Calculated with PBE in VASP, the volume per atom and effective electron mass of 15 crystals of space group C2/m that contain sulfur are collected in the table below.

\begin{tabular}{lrr}
\hline
crystal & volume per atom (Å³) & electron mass (mₑ) \\
\hline
RbAu3S2 & 29.777 & 0.4 \\
Ba2LaNbS6 & 27.453 & 0.5 \\
TaPb2BiS6 & 25.503 & 0.3 \\
Na2In2S3 & 25.496 & 0.2 \\
TaPb2SbS6 & 24.706 & 0.2 \\
ZrHfSn2S8 & 24.245 & 0.2 \\
HfZnTl2S4 & 23.707 & 0.7 \\
GaInS3 & 22.568 & 0.1 \\
ZrPt2SnS8 & 22.387 & 0.4 \\
Mg3Zn2Hg3S8 & 21.477 & 0.2 \\
ZnCd5S6 & 20.543 & 0.4 \\
Li2CS3 & 19.604 & 0.9 \\
AlGaS3 & 19.376 & 0.2 \\
Mg4ZnS5 & 17.598 & 0.4 \\
Mg3Zn2Be3S8 & 17.511 & 0.6 \\
\hline
\end{tabular}

- The largest volume per atom in the table belongs to RbAu3S2 (29.777 Å³), the smallest to Mg3Zn2Be3S8 (17.511 Å³).
- Effective electron mass and volume per atom do not appear to be related in any clear way here.
- Splitting the table, the 3 crystals that contain magnesium average 18.862 Å³ in volume per atom, while the remaining ones average 23.780 Å³.